Here we compare 14 films that contain germanium by their ionisation energy and electron affinity. Every value comes from a PBE calculation in CP2K. All calculations start from crystal structures that PBEsol has already relaxed.

```
crystal            crystal structure              film  ionisation energy (eV)  electron affinity (eV)
Pt2GeCO2(010)                     Pc            10.8 Å                   6.157                    5.64
ScGe2SbTe5(010)                   Cm             8.9 Å                   4.699                    4.45
Si2GeC(11-20)                   P3m1             6.8 Å                   4.522                    4.41
Ge3C(11-20)                     P3m1             7.2 Å                   4.432                    4.30
SiGe(100)                       Iba2  10.2 Å, H-capped                   4.150                    4.05
GeSnTeS(11-20)                   R3m             8.2 Å                   4.671                    3.94
Hf2NiPtGe2(11-20)                R3m             8.4 Å                   3.997                    3.91
Ge3Te2S(010)                      Cm             4.0 Å                   4.605                    3.82
Mg4SiGe(11-20)                  R-3m            11.2 Å                   3.946                    3.79
SiGe5(010)                      Imm2  12.0 Å, H-capped                   4.446                    3.69
SiGe4Sn(010)                    Imm2   8.2 Å, H-capped                   4.361                    3.55
SiGe2Sn(11-20)                   R3m   8.2 Å, H-capped                   4.608                    3.49
Si3Ge(11-20)                     R3m   9.7 Å, H-capped                   4.633                    3.47
SiGe2(11-20)                    P3m1   7.9 Å, H-capped                   4.524                    3.30
```

The highest ionisation energy belongs to Pt2GeCO2(010) (6.157 eV) and the lowest to Mg4SiGe(11-20) (3.946 eV). The electron affinities scatter without a clear trend when we order the crystals by ionisation energy.

Similar ionisation energies do not guarantee similar electron affinities. ScGe2SbTe5(010) has 4.699 eV and 4.45 eV, while Si3Ge(11-20) has 4.633 eV and 3.47 eV. The 3 crystals that contain carbon have a mean ionisation energy of 5.037 eV, while the others average 4.422 eV.